Below are 8 indium-doped crystals with their change in volume per atom and substitution energy, calculated with SevenNet-l3i5 using SevenNet 0.13.0.

| crystal | crystal structure | defect | change in volume (%) | substitution energy (eV) |
|---|---|---|---|---|
| CeMgPd | P-62m | In-doped, cell of 27 atoms | 2.152 | 0.920 |
| SrAl2Si2 | P-3m1 | In-doped, cell of 30 atoms | 2.191 | 0.834 |
| Si5SnC6 | P3m1 | In-doped, cell of 48 atoms | -0.094 | 0.458 |
| Mg2Zn2Hg3Te7 | Cm | In-doped, cell of 28 atoms | 1.907 | 0.305 |
| HfTaAlC | P-3m1 | In-doped, cell of 32 atoms | 0.807 | 0.242 |
| AuIrMo6 | Pm-3 | In-doped, cell of 32 atoms | 0.620 | 0.032 |
| Ni2AuSn | P4/mmm | In-doped, cell of 32 atoms | -0.075 | -0.081 |
| SiPb | wurtzite | In-doped, cell of 36 atoms | -0.637 | -0.429 |

On the whole, the substitution energy and the change in volume per atom rise together, though not in every case. Compare In-doped Si5SnC6 and In-doped HfTaAlC. The substitution energy is 0.458 eV for In-doped Si5SnC6 and 0.242 eV for In-doped HfTaAlC, so In-doped Si5SnC6 has the higher substitution energy. Still, its change in volume per atom of -0.094 % is smaller than the 0.807 % of In-doped HfTaAlC. Of all entries, In-doped SrAl2Si2 has the largest change in volume per atom (2.191 %) and In-doped SiPb the smallest change in volume per atom (-0.637 %).